The table covers 6 films that contain aluminium. For each one it lists the electron affinity, band gap and ionisation energy, as calculated in CP2K 2026.2 with PBEsol. Before these calculations, the structures had been relaxed with LDA, which is not the method used for the values here.

| crystal | crystal structure | film | electron affinity (eV) | band gap (eV) | ionisation energy (eV) |
|---|---|---|---|---|---|
| Al3GaAsP3(11-20) | R3m | 7.8 Å | 4.354 | 1.166 | 5.521 |
| Al3As2P(100) | I-4m2 | 9.9 Å | 4.805 | 0.694 | 5.499 |
| AlGa4P5(11-20) | R3m | 7.6 Å | 4.386 | 1.108 | 5.494 |
| Al2Ga2As3P(11-20) | R3m | 9.8 Å | 4.416 | 0.673 | 5.088 |
| Al3Sb2As(010) | Imm2 | 12.7 Å | 4.285 | 0.537 | 4.822 |
| YScAlN3(11-20) | P3m1 | 4.7 Å | 2.864 | 0.584 | 3.447 |

- The highest ionisation energy in the table belongs to Al3GaAsP3(11-20), at 5.521 eV, and the lowest to YScAlN3(11-20), at 3.447 eV.
- In most cases, going to a crystal with a higher ionisation energy also brings a larger band gap.
- The tendency does not hold everywhere. Take Al3As2P(100) and AlGa4P5(11-20): Al3As2P(100) has the higher ionisation energy, 5.499 eV against 5.494 eV, but its band gap of 0.694 eV is smaller than the 1.108 eV of AlGa4P5(11-20).
- With 5.499 eV and 5.494 eV, Al3As2P(100) and AlGa4P5(11-20) are almost equal in ionisation energy, yet the band gap is 0.694 eV for Al3As2P(100) and 1.108 eV for AlGa4P5(11-20).
- The mean ionisation energy is 5.368 eV for the 3 crystals that contain gallium and 4.589 eV for all the others.